**Crystals of space group Cm that contain tellurium compared by minimum direct gaps**

The table lists the minimum direct gaps of 6 crystals of space group Cm that contain tellurium, calculated with r2SCAN in VASP. Geometries were relaxed with PBE in a preceding step. Unlike the other columns, the mean atomic mass follows directly from the formula.

```
crystal      minimum direct gap (eV)  mean atomic mass (u)
Ge2SnTe3                       0.480                 107.8
Mg2Cd3Te4Se                    1.609                  97.5
SnPb4Te2Se3                    0.670                 144.0
Cd2Pb8Te5S5                    1.183                 134.0
MgZn2CdTe4                     1.626                  97.2
Pb6TeSe3S2                     1.062                 139.3
```

The largest minimum direct gap belongs to MgZn2CdTe4, the smallest to Ge2SnTe3. Where the mean atomic mass is higher, the minimum direct gap is mostly smaller. Compare Pb6TeSe3S2 and Ge2SnTe3: the mean atomic mass is 139.3 u against 107.8 u, the minimum direct gap 1.062 eV against 0.480 eV, so Pb6TeSe3S2 combines a higher mean atomic mass with a minimum direct gap that is larger.